Listed below are 8 point defects in crystals that contain cadmium together with their defect formation energy and maximum atomic spin moment. These values were obtained from calculations with PBEsol performed in GPAW 26.7.0.

| crystal | crystal structure | defect | defect formation energy (eV) | max. spin moment of an atom (μB) |
|---|---|---|---|---|
| Cd3Hg3TeSe5 | P3m1 | Se vacancy (site 3 of 5), cell of 35 atoms | 2.354 | 0.00 |
| CdCl2 | – | Cl vacancy, sheet, cell of 35 atoms | 3.458 | 0.05 |
| Al2CdS4 | I-4 | Al vacancy (site 1 of 2), cell of 34 atoms | 5.613 | 0.11 |
| MgCdSn2O6 | R3 | Cd-on-Sn antisite (site 2 of 2), cell of 40 atoms | 5.230 | 0.18 |
| Mg3CdF8 | Cmmm | Mg vacancy (site 1 of 2), cell of 23 atoms | 12.133 | 0.21 |
| CdCoAs | P4/nmm | As interstitial, cell of 25 atoms | 2.150 | 0.21 |
| CdSb2O6 | P-31m | Sb vacancy, cell of 26 atoms | 12.912 | 0.43 |
| Cd2Sb2O7 | Fd-3m | Sb vacancy, cell of 43 atoms | 13.052 | 0.54 |

A tendency was apparent for the defect formation energy to be higher in crystals whose maximum atomic spin moment was larger. A comparison of the As interstitial in CdCoAs and the Al vacancy in Al2CdS4 gave a contrary result: the As interstitial in CdCoAs had a larger maximum atomic spin moment (0.21 μB, against 0.11 μB for the Al vacancy in Al2CdS4), but its defect formation energy was lower (2.150 eV, against 5.613 eV). The defects were treated as neutral, and their energies referred to atoms exchanged with the pure elements.